### Crystals that contain fluorine: longitudinal speed of sound, shear modulus, transverse speed of sound and band gap

Below are calculated values of the longitudinal speed of sound, shear modulus, transverse speed of sound and band gap for 6 crystals that contain fluorine. The method throughout was PBEsol, run in VASP.

```json
[
  {"crystal": "Rb2NaInF6", "structure": "Fm-3m", "longitudinal speed of sound (km/s)": 4.09, "shear modulus (GPa)": 22.9, "transverse speed of sound (km/s)": 2.311, "band gap (eV)": 5.42},
  {"crystal": "MgF2", "structure": "Pbcn", "longitudinal speed of sound (km/s)": 7.08, "shear modulus (GPa)": 48.8, "transverse speed of sound (km/s)": 3.915, "band gap (eV)": 7.06},
  {"crystal": "CsGeI2F", "structure": "P4/mmm", "longitudinal speed of sound (km/s)": 3.18, "shear modulus (GPa)": 15.5, "transverse speed of sound (km/s)": 1.772, "band gap (eV)": 0.52},
  {"crystal": "KNa3F4", "structure": "Pm-3m", "longitudinal speed of sound (km/s)": 5.39, "shear modulus (GPa)": 25.4, "transverse speed of sound (km/s)": 3.101, "band gap (eV)": 5.53},
  {"crystal": "CaHgF4", "structure": "P4/nmm", "longitudinal speed of sound (km/s)": 4.53, "shear modulus (GPa)": 26.9, "transverse speed of sound (km/s)": 2.057, "band gap (eV)": 1.98},
  {"crystal": "HgPb3F8", "structure": "Pm-3m", "longitudinal speed of sound (km/s)": 3.69, "shear modulus (GPa)": 22.5, "transverse speed of sound (km/s)": 1.647, "band gap (eV)": 3.00}
]
```

The band gap is largest for MgF2 (7.06 eV) and smallest for CsGeI2F (0.52 eV). There is a general tendency in the table for a higher longitudinal speed of sound to go with a larger band gap, although it does not hold for every pair. Compare CaHgF4 and Rb2NaInF6. Although CaHgF4 has the higher longitudinal speed of sound (4.53 km/s, with 4.09 km/s for Rb2NaInF6), its band gap is smaller, at 1.98 eV against 5.42 eV. PBEsol tends to give band gaps below the measured values.